## Crystals of space group R-3m, calculated volume per atom and density of states near the Fermi level

This table holds calculated volume per atom and density of states near the Fermi level of 10 crystals of space group R-3m. Method: PBEsol, program: Quantum ESPRESSO.

| crystal | volume per atom (Å³) | DOS within 0.2 eV of the Fermi level (states/eV per atom) |
|---|---|---|
| V2Ir3Ru3 | 13.44 | 0.774 |
| Nb3VN4 | 10.00 | 0.582 |
| Bi4TeSe3 | 28.15 | 0.534 |
| YPt3B | 15.71 | 0.465 |
| InCd2N | 18.17 | 0.413 |
| ZrW3C4 | 10.75 | 0.413 |
| LiAl2AuPd4 | 14.13 | 0.376 |
| Ag | 16.68 | 0.274 |
| ZnCu | 12.27 | 0.274 |
| TlAgO2 | 16.15 | 0.253 |

The density of states near the Fermi level does not follow the volume per atom in any clear way here.